The following table gives maximum gap near the Fermi level and maximum atomic spin moment for 6 silicon vacancies. The values were obtained from PBE calculations performed with GPAW 26.7.0.

```
crystal   crystal structure                                                                 defect  max. gap near the Fermi level (eV)  max. spin moment of an atom (μB)
Si5P6O25                R-3                             Si vacancy (site 3 of 3), cell of 35 atoms                                 5.2                             0.440
SiO2                 C222_1                                           Si vacancy, cell of 35 atoms                                 4.5                             0.552
Si3N4                 I-43d                                           Si vacancy, cell of 27 atoms                                 3.3                             0.235
Si3Ge3N8                P-6                                           Si vacancy, cell of 27 atoms                                 2.0                             0.360
SiC7                  P-42m  Si vacancy, +0.8% biaxial strain in the (001) plane, cell of 31 atoms                                 0.7                             0.173
SiC             zinc blende                                           Si vacancy, cell of 31 atoms                                 0.5                             0.139
```

Crystals with a larger maximum atomic spin moment tend to have a larger maximum gap near the Fermi level as well. The tendency does not hold for the Si vacancy in SiO2 compared with the Si vacancy in Si5P6O25. Although the maximum atomic spin moment of the Si vacancy in SiO2 is larger, 0.552 μB as opposed to 0.440 μB, its maximum gap near the Fermi level of 4.5 eV is smaller than the 5.2 eV of the Si vacancy in Si5P6O25. The maximum gap near the Fermi level ranges from 0.5 eV for the Si vacancy in SiC to 5.2 eV for the Si vacancy in Si5P6O25.